Table of band gaps: crystals of space group P3m1

The table gives band gaps for 7 crystals of space group P3m1, calculated with TASK in VASP 6.6.1. The structures had been relaxed beforehand with r2SCAN+D3(BJ). Mean atomic mass is taken from the formula rather than calculated.

```
crystal  mean atomic mass (u)  band gap (eV)
SnTeSe                    108          0.000
SnSeO                      71          0.000
PTeI                       95          1.040
SnSeS                      77          1.279
AsTeI                     110          1.401
SbTeI                     125          1.416
BiTeI                     154          2.028
```

The band gap increases step by step in PTeI 1.040 eV, AsTeI 1.401 eV, SbTeI 1.416 eV, BiTeI 2.028 eV, a series in which one element descends one group. A higher mean atomic mass tends to go with a larger band gap, though not in every case.

One exception: SnTeSe has a higher mean atomic mass than SnSeS, 108 u against 77 u, but a smaller band gap, 0.000 eV against 1.279 eV. The 3 crystals that contain selenium have a mean band gap of 0.426 eV. The others average 1.471 eV. The mean atomic mass hardly differs between SnTeSe and AsTeI, 108 u and 110 u. Their band gap does: 0.000 eV and 1.401 eV.